**Table of densities for crystals of space group Cmcm**

Here are 12 crystals of space group Cmcm with their densities, calculated with PBEsol using VASP. The average atomic mass column needs no calculation beyond the formula itself.

| crystal | mean atomic mass (u) | density (g/cm³) |
|---|---|---|
| Tl | 204.38 | 11.8 |
| Au | 196.97 | 19.2 |
| LaRh | 120.91 | 8.9 |
| Cu2Au | 108.02 | 13.5 |
| HfN | 96.25 | 12.5 |
| Rb | 85.47 | 1.6 |
| SnO | 67.35 | 6.5 |
| CaIrO3 | 56.06 | 8.3 |
| K | 39.10 | 0.9 |
| ScAl | 35.97 | 3.0 |
| CrB | 31.40 | 6.4 |
| SiO2 | 20.03 | 1.9 |

Au has the highest density in the table, at 19.2 g/cm³, and K the lowest, at 0.9 g/cm³. Crystals with a higher density mostly have a higher mean atomic mass as well, though not in every case. CrB doesn't follow this. Its density is higher than that of Rb (6.4 g/cm³ against 1.6 g/cm³), yet its mean atomic mass, 31.40 u, is lower than the 85.47 u of Rb. It may look odd that Rb is less dense than CrB when its atoms are heavier. They just take up more room, 86.49 Å³ per atom against 8.13 Å³, and density is mass divided by that volume. Another case is Cu2Au, which has a higher density than Tl (13.5 g/cm³ vs. 11.8 g/cm³) and still ends up with a lower mean atomic mass: 108.02 u, compared with 204.38 u for Tl. The lower density of Tl comes entirely from the space its atoms occupy. Each takes 28.77 Å³ on average, while those of Cu2Au take 13.31 Å³, and this difference outweighs the heavier atoms of Tl.